### Crystals of three elements, with calculated effective electron mass and minimum direct gap

Below are 11 crystals of three elements. For each, the table gives effective electron mass and minimum direct gap as calculated with optB88-vdW in CP2K. Before these calculations, all structures had been relaxed with PBEsol.

\begin{tabular}{lrrr}
\hline
crystal & structure & electron mass (mₑ) & minimum direct gap (eV) \\
\hline
ZrHfO4 & Pc & 1.430 & 3.9 \\
LiInCl2 & P4/mmm & 0.404 & 2.7 \\
LiAgCl2 & P4/mmm & 0.344 & 2.3 \\
LiInO2 & P4\_12\_12 & 0.343 & 1.8 \\
BiSbS3 & C2 & 0.301 & 1.2 \\
ZrSi5C6 & P3m1 & 0.296 & 0.7 \\
LiAuCl2 & P4/mmm & 0.281 & 0.7 \\
Sc5InN6 & P2/m & 0.278 & 0.5 \\
Sc2AlN3 & I4/mmm & 0.217 & 0.4 \\
LiGaTe2 & I-42d & 0.199 & 1.7 \\
Al5InSb6 & P31m & 0.156 & 1.0 \\
\hline
\end{tabular}

The minimum direct gap follows the effective electron mass in most cases. A larger effective electron mass tends to mean a larger minimum direct gap. An example that breaks the trend is ZrSi5C6, whose effective electron mass of 0.296 mₑ is larger than the 0.199 mₑ of LiGaTe2, but whose minimum direct gap of 0.7 eV is smaller than the 1.7 eV of LiGaTe2. ZrHfO4 has the largest minimum direct gap in the table, 3.9 eV. Sc2AlN3 has the smallest minimum direct gap, 0.4 eV.